### Computed formation energy, lattice parameter a and density across crystals of space group Pmmm that contain selenium

Using the unnamed code with PBEsol, the formation energy, lattice parameter a and density were calculated for 7 crystals of space group Pmmm that contain selenium, and the table below gives the values. Unlike the other columns, the mean atomic mass is not calculated but follows directly from the formula.

```
crystal      formation energy (eV/atom)   a (Å)  mean atomic mass (u)  density (g/cm³)
AlInSe2                           -0.50  3.6533                 74.94             5.43
Ca3GeSe4                          -1.56  4.1023                 63.59             4.31
Mg2Pb2Te3Se                       -0.59  4.3084                115.60             6.67
Ge2Pb2Te3Se                       -0.20  4.3109                127.68             7.40
Cd2Pb2Te3Se                       -0.33  4.3179                137.62             7.88
Pb2TeSe                           -0.44  4.4281                155.24             8.33
Sn2Pb2Te3Se                       -0.36  4.4371                139.20             7.44
```

Where the mean atomic mass is higher, the lattice parameter a is mostly larger too. Against this trend, AlInSe2 has a higher mean atomic mass than Ca3GeSe4 (74.94 u and 63.59 u), but a lattice parameter a that is smaller, 3.6533 Å as opposed to 4.1023 Å.